## Elemental crystals: Fermi velocity and density of states near the Fermi level

The table lists 11 elemental crystals with their Fermi velocity and density of states near the Fermi level. All values were calculated with MS2 in GPAW. The crystal structures were relaxed beforehand with PBE.

```
crystal,mean Fermi velocity (×10⁵ m/s),DOS within 0.2 eV of the Fermi level (states/eV per atom)
Fe (bcc),4.5,0.87
Ag (hcp),12.4,0.30
Al (hcp),15.3,0.41
Pt (fcc),4.2,1.83
Lu (hcp),2.9,1.70
In (I4/mmm),14.9,0.46
Pd (fcc),2.9,2.05
Bi (Pm-3m),16.7,0.56
In (bcc),15.1,0.47
Cu (P6_3/mmc),9.7,0.32
Ta (bcc),5.9,1.35
```

Pd has the highest density of states near the Fermi level in the table, 2.05 states/eV per atom. Ag has the lowest, 0.30 states/eV per atom. Crystals with a higher density of states near the Fermi level mostly have a lower Fermi velocity. There are exceptions. Compare Bi and Ag: density of states near the Fermi level 0.56 states/eV per atom and 0.30 states/eV per atom, Fermi velocity 16.7 ×10⁵ m/s and 12.4 ×10⁵ m/s. Here the crystal with the higher density of states near the Fermi level has the higher Fermi velocity, against the trend.